### Values of band gaps for crystals that contain oxygen

We calculated the band gaps of 14 crystals that contain oxygen with revTPSS, using VASP 6.6.1, and collected the results in this table. For the structures, we relied on a prior relaxation with r2SCAN. The mean atomic mass isn't a calculated result. It follows directly from the formula.

| crystal | band gap (eV) | mean atomic mass (u) |
|---|---|---|
| HfTi2Pb3O9 (Pm) | 2.087 | 69.3 |
| V2O5 (Pmmn) | 1.805 | 26.0 |
| CsClO4 (F-43m) | 6.102 | 38.7 |
| LuTaPb2O6 (P4/mmm) | 1.345 | 86.6 |
| WSnO5 (Cm) | 2.286 | 54.6 |
| ZrTiPb2O6 (Pmm2) | 2.372 | 64.9 |
| Sr2TiNbO6 (P4/mmm) | 0.000 | 41.2 |
| MoTeO6 (P4/mbm) | 0.341 | 39.9 |
| MgCd3O4 (Cmmm) | 0.000 | 53.2 |
| Ba2CuHgO4 (P4/mmm) | 0.000 | 75.3 |
| Sr3HfTi2O9 (P4/mmm) | 1.909 | 45.4 |
| KNa2TaNb2O9 (Pm) | 2.040 | 39.7 |
| Hf5NO4 (R-3m) | 0.000 | 97.0 |
| ZrNbO4 (P-4m2) | 0.000 | 41.4 |

The band gap doesn't follow the mean atomic mass in any obvious pattern across this table.